**Crystals of three elements: computed mean nearest-neighbour distance, density and formation energy**

Below are the mean nearest-neighbour distance, density and formation energy of 9 crystals of three elements. These were computed, not measured. We used PET-OMAD-S as run in UPET 0.3.1. We did not calculate the mean atomic mass. We read it off the chemical formula.

| crystal | mean atomic mass (u) | mean nearest-neighbour distance (Å) | density (g/cm³) | formation energy (eV/atom) |
|---|---|---|---|---|
| Ta2PtW (P4/mmm) | 185.2 | 2.780 | 18.7 | -0.2800 |
| CsPbBr3 (I4/mcm) | 116.0 | 3.104 | 4.9 | -1.4083 |
| Ta2SiC (P4/mmm) | 100.5 | 2.391 | 12.1 | 0.0320 |
| MgCdTe2 (R3m) | 98.0 | 2.797 | 4.8 | -0.6002 |
| InAgSe2 (I-42d) | 95.2 | 2.608 | 5.8 | -0.3654 |
| CsLiTe (P4/nmm) | 89.1 | 3.154 | 4.4 | -1.0882 |
| TaNb2P3 (P-3m1) | 76.6 | 2.494 | 8.0 | -0.6247 |
| Al3InP4 (P3m1) | 40.0 | 2.390 | 3.1 | -0.4551 |
| In2B5P7 (R3m) | 35.8 | 2.051 | 4.0 | -0.1159 |

The mean nearest-neighbour distance ranged from 2.051 Å for In2B5P7 to 3.154 Å for CsLiTe. A higher formation energy generally went with a smaller mean nearest-neighbour distance. This was a tendency, not a strict rule. Compare Ta2PtW with TaNb2P3. The formation energy of Ta2PtW was -0.2800 eV/atom, that of TaNb2P3 was -0.6247 eV/atom. The mean nearest-neighbour distance came to 2.780 Å and 2.494 Å. So the mean nearest-neighbour distance of Ta2PtW was larger, against the tendency.